Below are 11 crystals of space group R-3c with their volume per atom and formation energy. All values are calculated: PBEsol, run in VASP.

```
crystal	volume per atom (Å³)	formation energy (eV/atom)
CrMo2N3	9.23	-0.62
LiMoO3	10.27	-2.14
LiBiO3	11.99	-1.28
WO3	13.78	-2.19
Zr3C2	15.08	-0.69
Fe2Se3	15.57	-0.34
NbAl5	16.06	-0.24
Zr3O	17.45	-1.50
Zr3S	21.10	-0.82
LiNbSe3	21.98	-0.71
YAlSe3	22.28	-1.19
```

The volume per atom and the formation energy show no clear connection here. YAlSe3 has the largest volume per atom in the table, 22.28 Å³. CrMo2N3 has the smallest, 9.23 Å³. Crystals that contain selenium (3 of them) show a mean volume per atom of 19.94 Å³. The others show 14.37 Å³.